Values of density and volume per atom in crystals of space group C2

The table lists the density and volume per atom of 13 crystals of space group C2, calculated with MACE-MPA-0 in MACE. The mean atomic mass is determined by the formula and is independent of the calculations.

| crystal | density (g/cm³) | mean atomic mass (u) | volume per atom (Å³) |
|---|---|---|---|
| Ga2In4Sb3As3 | 5.4 | 99 | 30.6 |
| MgCdSi2As2P2 | 3.7 | 51 | 22.8 |
| GeO2 | 2.9 | 35 | 20.2 |
| Zn2Cu4SiGeS8 | 4.1 | 46 | 18.8 |
| Si11C | 2.4 | 27 | 18.5 |
| Cu5Ag3O4 | 6.4 | 59 | 15.2 |
| TiMoSi2Ge2 | 6.5 | 58 | 14.7 |
| Zn2HgO3 | 7.4 | 63 | 14.2 |
| MgZn3Cd2O6 | 5.4 | 45 | 13.8 |
| ZrHfTi2O8 | 5.1 | 41 | 13.3 |
| MgHfSi2O7 | 4.7 | 34 | 11.8 |
| Zr6HfGeO16 | 6.3 | 44 | 11.6 |
| MgSi2GeO7 | 3.8 | 24 | 10.7 |

In most pairs of crystals, the one whose density is higher also has the higher mean atomic mass. Take ZrHfTi2O8 and MgCdSi2As2P2. The density of ZrHfTi2O8 is higher, 5.1 g/cm³ against 3.7 g/cm³, but its mean atomic mass, 41 u, is lower than that of MgCdSi2As2P2, 51 u. MgCdSi2As2P2 is less dense than ZrHfTi2O8 despite its heavier atoms. Each atom occupies more space, 22.8 Å³ compared with 13.3 Å³, and this accounts for the difference.